The table lists mean nearest-neighbour distance and surface energy for 11 films with (010) faces that contain nitrogen, all calculated with PET-OMAD-S in UPET.

```
crystal        crystal structure    film  mean nearest-neighbour distance (Å)  surface energy (J/m²)
ZrTi3N4(010)                C2/m   6.1 Å                                2.006                  2.957
YSc2AlN4(010)               C2/m   8.0 Å                                2.054                  2.295
HfTi2N3(010)                Immm   4.4 Å                                2.078                  1.421
Ti2CN(010)                  Cmmm  17.0 Å                                2.085                  1.705
HfTiN(010)                  Cmmm   3.8 Å                                2.091                  2.406
LuScAlN3(010)               Imm2   4.5 Å                                2.092                  0.907
ZrHfTiN3(010)               Imm2   6.7 Å                                2.152                  1.372
ZrHfNbN3(010)               Imm2   4.5 Å                                2.192                  1.344
ZrHf2CN2(010)               Imm2   9.2 Å                                2.202                  1.576
Zr2Hf3N5(010)               Immm   6.8 Å                                2.205                  1.409
Sc3In2N5(010)               Immm   6.9 Å                                2.222                  1.065
```

As a rule, a higher surface energy goes with a smaller mean nearest-neighbour distance in this table. Zr2Hf3N5(010) runs against this: its surface energy is higher than that of LuScAlN3(010) (1.409 J/m² against 0.907 J/m²), yet its mean nearest-neighbour distance, 2.205 Å, is larger than the 2.092 Å of LuScAlN3(010). At the top of the range, Sc3In2N5(010) reaches a mean nearest-neighbour distance of 2.222 Å. At the bottom stands ZrTi3N4(010) with 2.006 Å.